Table of maximum shift of a host atom, density of states near the Fermi level and outward shift of the neighbours for point defects in crystals that contain copper

For 10 point defects in crystals that contain copper, the maximum shift of a host atom, density of states near the Fermi level and outward shift of the neighbours were calculated in VASP 6.6.1 with PBEsol, and the table collects the results.

```
crystal    crystal structure                                                      defect  max. shift of a host atom (Å)  DOS within 0.4 eV of the Fermi level (states/eV per atom)  mean outward shift of neighbours (Å)
Ni2CuO4               spinel                                Ni vacancy, cell of 27 atoms                          0.208                                                      0.642                                  0.14
CuRh2S4               spinel                                Cu vacancy, cell of 27 atoms                          0.041                                                      0.567                                 -0.03
Ta2Cu3Ag                P3m1                         Cu-on-Ag antisite, cell of 24 atoms                          0.089                                                      0.565                                 -0.03
TiNbAl5Cu             P4/mmm                         Al-on-Ti antisite, cell of 32 atoms                          0.068                                                      0.533                                  0.03
CuPt                    R-3m                         Cu-on-Pt antisite, cell of 32 atoms                          0.032                                                      0.501                                 -0.03
Al2NiCuPt               P3m1                                Pt vacancy, cell of 29 atoms                          0.314                                                      0.451                                 -0.08
Al7Cu                   C2/m           Cu-on-Al antisite (site 2 of 4), cell of 32 atoms                          0.106                                                      0.378                                 -0.04
Al2CuRu                 Amm2  Ru vacancy (next to 8 Al, 1 Cu and 5 Ru), cell of 23 atoms                          0.066                                                      0.327                                 -0.01
Al3CoCuIr               P4mm                                Cu vacancy, cell of 23 atoms                          0.072                                                      0.325                                 -0.03
ZnCu6Ge                P-6m2           Zn-on-Cu antisite (site 2 of 2), cell of 24 atoms                          0.078                                                      0.300                                  0.02
```

Across the table, the maximum shift of a host atom gave no clear indication of the outward shift of the neighbours. The maximum shift of a host atom ranged from 0.032 Å for the Cu-on-Pt antisite in CuPt to 0.314 Å for the Pt vacancy in Al2NiCuPt.